**Comparing volume per atom and effective hole mass among crystals that contain oxygen**

The following table gives calculated values for the volume per atom and effective hole mass of 9 crystals that contain oxygen. The calculations were carried out in VASP with PBE+U. The column of mean atomic masses requires no calculation of this kind, since it is determined by the formula alone.

| crystal | structure | volume per atom (Å³) | mean atomic mass (u) | hole mass (mₑ) |
|---|---|---|---|---|
| Mg2SiGeO6 | R3 | 9.6 | 24.5 | 2.3 |
| Mg2SiSnO6 | R3 | 10.3 | 29.1 | 2.1 |
| NiSbO3 | R3 | 12.0 | 45.7 | 2.0 |
| FeSbO3 | R3c | 13.4 | 45.1 | 1.7 |
| LaBi2ClO4 | P4/mmm | 18.4 | 82.0 | 1.1 |
| BaAl2SnO6 | R32 | 11.4 | 40.6 | 1.1 |
| Cu4SO | P-43m | 16.4 | 50.4 | 0.6 |
| Ag4SO | P-43m | 22.2 | 79.9 | 0.5 |
| Cu2Ag2SO | Cmm2 | 19.1 | 65.1 | 0.4 |

The table suggests an inverse connection between volume per atom and effective hole mass. Crystals with a larger volume per atom usually show a smaller effective hole mass. Not every crystal fits this picture. For FeSbO3 the volume per atom is 13.4 Å³, which is larger than the 11.4 Å³ of BaAl2SnO6, but for BaAl2SnO6 the effective hole mass is 1.1 mₑ, and that of FeSbO3, 1.7 mₑ, is larger. It is useful to divide the table into two groups. For the 3 crystals that contain sulfur, the mean effective hole mass is 0.5 mₑ. For the other crystals it is 1.7 mₑ.